This table holds calculated volume per atom and density for 13 crystals that contain silver. The calculations were done in VASP 6.6.1 at the PBE level. The mean atomic mass in the table is not a result of the calculations. It follows directly from the formula.

```
crystal,structure,volume per atom (Å³),density (g/cm³),mean atomic mass (u)
CsAg2,P6/mmm,37.09,5.2,116.22
AgSb,zinc blende,30.72,6.2,114.81
AgRh,WC type,15.80,11.1,105.39
AgRh2,P6/mmm,15.50,11.2,104.56
Cu5AgOs2,P1,13.45,12.4,100.76
TaAg2Br6,Fm-3m,30.47,5.3,97.35
Ag3SF,Pm-3m,19.19,6.5,74.93
AgCl,I4/mmm,22.04,5.4,71.66
AgPdS3,cubic perovskite,21.73,4.7,62.09
AgPtC2N2,P-1,14.48,6.8,59.16
LiAg,CsCl type,16.25,5.9,57.41
K4Ag,Pm-3m,82.09,1.1,52.85
AgB2,P6/mmm,10.69,6.7,43.16
```

The largest volume per atom in the table belongs to K4Ag, at 82.09 Å³. The smallest belongs to AgB2, at 10.69 Å³. Crystals with a larger volume per atom mostly have a lower density. One exception is AgSb. Its volume per atom is larger than that of AgPdS3 (30.72 Å³ against 21.73 Å³), and still its density, at 6.2 g/cm³, is higher than that of AgPdS3, at 4.7 g/cm³. The mean atomic mass of AgSb is 114.81 u, that of AgPdS3 only 62.09 u. This difference accounts for the higher density of AgSb, despite its larger volume per atom, because density is the mean atomic mass divided by the volume per atom. Likewise, AgRh2 does not follow the tendency when set beside AgB2. Although AgRh2 has a larger volume per atom than AgB2 (15.50 Å³ and 10.69 Å³), its density is higher, at 11.2 g/cm³ against 6.7 g/cm³ for AgB2. Why is AgRh2 denser than AgB2 when its volume per atom is larger? Density is the mean atomic mass divided by the volume per atom, and the mean atomic mass of AgRh2 is 104.56 u, compared with 43.16 u for AgB2. The heavier atoms more than make up for the larger volume.